### Films with (11-20) faces: surface energy and ionisation energy

Calculated values of surface energy and ionisation energy are given below for 7 films with (11-20) faces. All were obtained with PBEsol using Quantum ESPRESSO.

| crystal | crystal structure | film | surface energy (J/m²) | ionisation energy (eV) |
|---|---|---|---|---|
| CdSnTe2(11-20) | R-3m | 8.7 Å | 0.3 | 4.42 |
| SrCd2Sb2(11-20) | P-3m1 | 7.1 Å | 0.6 | 4.00 |
| MgCd2AsP(11-20) | P3m1 | 8.4 Å | 0.7 | 4.50 |
| GaAlAs2(11-20) | R3m | 6.0 Å | 0.8 | 5.19 |
| B5Sb2AsP2(11-20) | R3m | 6.9 Å | 1.4 | 5.11 |
| Al2O3(11-20) | R-3 | 4.8 Å | 1.6 | 7.03 |
| VGaC2(11-20) | P6_3mc | 8.2 Å | 2.0 | 4.54 |

The highest surface energy in the table is found for VGaC2(11-20) (2.0 J/m²), the lowest for CdSnTe2(11-20) (0.3 J/m²). The ionisation energy is mostly higher where the surface energy is higher.

Against this trend, the ionisation energy of VGaC2(11-20) (4.54 eV) is lower than that of GaAlAs2(11-20) (5.19 eV), even though the surface energy of VGaC2(11-20) (2.0 J/m²) is higher than that of GaAlAs2(11-20) (0.8 J/m²). Averaged over the 3 crystals that contain cadmium, the surface energy is 0.5 J/m². For the other crystals the average is 1.4 J/m².